### Calculated band gap and mean nearest-neighbour distance of films that contain indium

Below are 18 films that contain indium with their band gap and mean nearest-neighbour distance. I computed every value in the unnamed plane-wave code at the r2SCAN level.

| crystal | crystal structure | film | band gap (eV) | mean nearest-neighbour distance (Å) |
|---|---|---|---|---|
| InBPN(11-20) | P3m1 | 6.8 Å | 0.80 | 1.75 |
| Li2ScInO4(100) | I-4m2 | 4.2 Å | 2.96 | 2.10 |
| YSc3InN5(110) | I4mm | 4.6 Å | 1.22 | 2.17 |
| GaInS3(11-20) | R3c | 12.7 Å | 1.83 | 2.29 |
| Al2GaIn2P5(11-20) | R3m | 6.0 Å | 0.90 | 2.37 |
| AlGa2In3P6(100) | C2 | 12.0 Å | 1.58 | 2.40 |
| AlInP2(11-20) | R3m | 9.9 Å | 1.39 | 2.41 |
| ZnInAsSe(11-20) | R3m | 8.3 Å | 1.66 | 2.48 |
| In3SbAsP(100) | Imm2 | 4.4 Å | 1.27 | 2.58 |
| In6SbAs3P2(10-10) | P31m | 19.3 Å | 0.88 | 2.60 |
| InAs(110) | rock salt | 4.0 Å | 0.00 | 2.62 |
| ScInSe2(11-20) | R3m | 5.7 Å | 1.18 | 2.64 |
| ScInPdPt(110) | F-43m | 4.6 Å | 0.00 | 2.66 |
| Al2Ga3InSb6(010) | Cm | 13.1 Å | 0.85 | 2.67 |
| Ti3In3Ir2(10-10) | P-62m | 12.6 Å | 0.00 | 2.67 |
| La3InCu6Au2(110) | – | 7 Å, Au at the surface | 0.00 | 2.72 |
| In4AuPdSn4(010) | – | 12 Å, In at the surface | 0.00 | 2.81 |
| GaIn3Te4(100) | I-42m | 8.3 Å | 0.75 | 2.85 |

The mean nearest-neighbour distance is largest for GaIn3Te4(100), at 2.85 Å, and smallest for InBPN(11-20), at 1.75 Å. The mean nearest-neighbour distance and the band gap tend to run against each other: where the mean nearest-neighbour distance is larger, the band gap is mostly smaller. Against this tendency, the band gap of ZnInAsSe(11-20) (1.66 eV) is larger than that of InBPN(11-20) (0.80 eV), although ZnInAsSe(11-20) has a larger mean nearest-neighbour distance (2.48 Å against 1.75 Å). For In3SbAsP(100) I get a mean nearest-neighbour distance of 2.58 Å and for InAs(110) one of 2.62 Å, nearly the same. The band gap, however, is 1.27 eV for In3SbAsP(100) and 0.00 eV for InAs(110).